For 11 sheets that contain iodine, the table gives the effective electron mass and minimum direct gap as we calculate them with PBE+D3(BJ), using VASP 6.6.1.

```
crystal            form  electron mass (mₑ)  minimum direct gap (eV)
LiIO4      single layer               1.066                     2.86
SrIBr      single layer               0.673                     4.49
LaIO           2 layers               0.626                     3.28
ZrPI       single layer               0.583                     1.88
Ga2Te2ICl  single layer               0.431                     1.83
MgI2       single layer               0.402                     4.08
SI2O6      single layer               0.388                     2.27
MgHgI4         2 layers               0.367                     1.77
SbI3           2 layers               0.348                     2.12
BiTeI          2 layers               0.295                     1.39
Zn2PI          2 layers               0.191                     1.04
```

As a tendency, the table pairs a larger minimum direct gap with a larger effective electron mass. MgI2 and LiIO4 go against this tendency: MgI2 has the larger minimum direct gap (4.08 eV against 2.86 eV), yet its effective electron mass is smaller, 0.402 mₑ against 1.066 mₑ. The minimum direct gap ranges from 1.04 eV for Zn2PI to 4.49 eV for SrIBr.